Here are 7 films with (010) faces, each with its surface energy and mean nearest-neighbour distance as calculated by PBEsol. The calculations were run in VASP.

| crystal | crystal structure | film | surface energy (J/m²) | mean nearest-neighbour distance (Å) |
|---|---|---|---|---|
| MgCd2S3(010) | Imm2 | 18.4 Å | 0.448 | 2.46 |
| Ga3Sb2P(010) | Imm2 | 18.7 Å | 0.567 | 2.45 |
| Ga4Sb2AsP(010) | Cm | 4.1 Å | 0.498 | 2.41 |
| Al3Ga2P5(010) | Cm | 3.9 Å | 0.766 | 2.29 |
| CoSbS(010) | Pmn2_1 | 9.7 Å | 1.500 | 2.27 |
| NaLiTi2O4(010) | C2/m | 4.4 Å | 1.422 | 1.98 |
| TaInO4(010) | P2/c | 5.8 Å | 0.852 | 1.94 |

Of all the crystals in the table, MgCd2S3(010) has the largest mean nearest-neighbour distance, at 2.46 Å, and TaInO4(010) has the smallest, at 1.94 Å. Crystals with a higher surface energy tend to have a smaller mean nearest-neighbour distance. The tendency does not hold everywhere. Compared with TaInO4(010), CoSbS(010) has a higher surface energy (1.500 J/m² against 0.852 J/m²) but a larger mean nearest-neighbour distance (2.27 Å against 1.94 Å).